Calculated formation energy, effective hole mass, mean nearest-neighbour distance and effective electron mass across crystals that contain zinc

Here are 10 crystals that contain zinc with their formation energy, effective hole mass, mean nearest-neighbour distance and effective electron mass. None of these numbers were measured. They come from LDA calculations run in the unnamed plane-wave code.

```json
[
  {"crystal": "ZnCd3Te2Se2", "structure": "Cmm2", "formation energy (eV/atom)": -0.45, "hole mass (mₑ)": 0.1, "mean nearest-neighbour distance (Å)": 2.5528, "electron mass (mₑ)": 0.049},
  {"crystal": "ZnCd3TeSe3", "structure": "R3m", "formation energy (eV/atom)": -0.50, "hole mass (mₑ)": 0.1, "mean nearest-neighbour distance (Å)": 2.5195, "electron mass (mₑ)": 0.049},
  {"crystal": "Zn3BeCd4Se8", "structure": "Pm", "formation energy (eV/atom)": -0.58, "hole mass (mₑ)": 0.2, "mean nearest-neighbour distance (Å)": 2.4091, "electron mass (mₑ)": 0.088},
  {"crystal": "Zn4TeSe2S", "structure": "I-42m", "formation energy (eV/atom)": -0.64, "hole mass (mₑ)": 0.3, "mean nearest-neighbour distance (Å)": 2.3676, "electron mass (mₑ)": 0.104},
  {"crystal": "MgZn3Cd2Se6", "structure": "P31m", "formation energy (eV/atom)": -0.69, "hole mass (mₑ)": 0.3, "mean nearest-neighbour distance (Å)": 2.4547, "electron mass (mₑ)": 0.094},
  {"crystal": "Mg2Zn3CdSe6", "structure": "P31m", "formation energy (eV/atom)": -0.81, "hole mass (mₑ)": 0.3, "mean nearest-neighbour distance (Å)": 2.4489, "electron mass (mₑ)": 0.113},
  {"crystal": "MgZn4CdSe6", "structure": "P3m1", "formation energy (eV/atom)": -0.72, "hole mass (mₑ)": 0.3, "mean nearest-neighbour distance (Å)": 2.4453, "electron mass (mₑ)": 0.099},
  {"crystal": "Mg3Zn2CdSe6", "structure": "P3m1", "formation energy (eV/atom)": -0.91, "hole mass (mₑ)": 0.4, "mean nearest-neighbour distance (Å)": 2.4816, "electron mass (mₑ)": 0.121},
  {"crystal": "MgZn3Pb2Se6", "structure": "P31m", "formation energy (eV/atom)": -0.54, "hole mass (mₑ)": 0.4, "mean nearest-neighbour distance (Å)": 2.5063, "electron mass (mₑ)": 0.379},
  {"crystal": "MnZn6O8", "structure": "Fm-3m", "formation energy (eV/atom)": -1.64, "hole mass (mₑ)": 0.9, "mean nearest-neighbour distance (Å)": 1.9961, "electron mass (mₑ)": 2.342}
]
```

The 7 crystals that contain cadmium have a mean effective electron mass of 0.088 mₑ. The others average 0.942 mₑ. As a rule, the effective electron mass goes up with the effective hole mass. It is a tendency, not a law.